Work function, density of states near the Fermi level and mean nearest-neighbour distance of films that contain nitrogen, as calculated

Each row is one of 10 films that contain nitrogen, and the columns give the work function, density of states near the Fermi level and mean nearest-neighbour distance. The numbers are calculated, using PBEsol as implemented in VASP.

<table>
<tr><th>crystal</th><th>crystal structure</th><th>film</th><th>work function (eV)</th><th>DOS within 0.2 eV of the Fermi level (states/eV per atom)</th><th>mean nearest-neighbour distance (Å)</th></tr>
<tr><td>Zr5C2N3(100)</td><td>C2/m</td><td>14.6 Å</td><td>2.66</td><td>0.253</td><td>2.22</td></tr>
<tr><td>NbN(10-10)</td><td>NiAs type</td><td>10.1 Å</td><td>4.12</td><td>0.387</td><td>2.17</td></tr>
<tr><td>Zr4CN3(010)</td><td>C2/m</td><td>8.1 Å</td><td>2.86</td><td>0.399</td><td>2.18</td></tr>
<tr><td>TaMo2SbN2(110)</td><td>P4mm</td><td>8.7 Å</td><td>4.45</td><td>0.462</td><td>2.18</td></tr>
<tr><td>Hf4CN3(010)</td><td>C2/m</td><td>6.4 Å</td><td>3.47</td><td>0.486</td><td>2.14</td></tr>
<tr><td>TaN(11-20)</td><td>–</td><td>7 Å, Ta at the surface</td><td>4.48</td><td>0.539</td><td>2.13</td></tr>
<tr><td>TiN(11-20)</td><td>WC type</td><td>7.2 Å</td><td>3.93</td><td>0.623</td><td>2.02</td></tr>
<tr><td>Ti2Mo2CN3(100)</td><td>Imm2</td><td>4.3 Å</td><td>3.92</td><td>0.649</td><td>2.04</td></tr>
<tr><td>Ti3Mo2N5(11-20)</td><td>–</td><td>7 Å, Mo at the surface</td><td>4.42</td><td>0.671</td><td>2.04</td></tr>
<tr><td>NbVCN(11-20)</td><td>P3m1</td><td>8.7 Å</td><td>3.96</td><td>0.709</td><td>2.02</td></tr>
</table>

The density of states near the Fermi level is highest for NbVCN(11-20) (0.709 states/eV per atom) and lowest for Zr5C2N3(100) (0.253 states/eV per atom). As a rough pattern, crystals with a higher density of states near the Fermi level tend to have a smaller mean nearest-neighbour distance, though not every pair follows it. Ti3Mo2N5(11-20) and TiN(11-20) go against the trend. Ti3Mo2N5(11-20) has the higher density of states near the Fermi level of the two (0.671 states/eV per atom versus 0.623 states/eV per atom), but its mean nearest-neighbour distance of 2.04 Å is larger than the 2.02 Å we get for TiN(11-20). The 3 crystals that contain titanium have a mean density of states near the Fermi level of 0.648 states/eV per atom. For the rest, the mean is 0.462 states/eV per atom.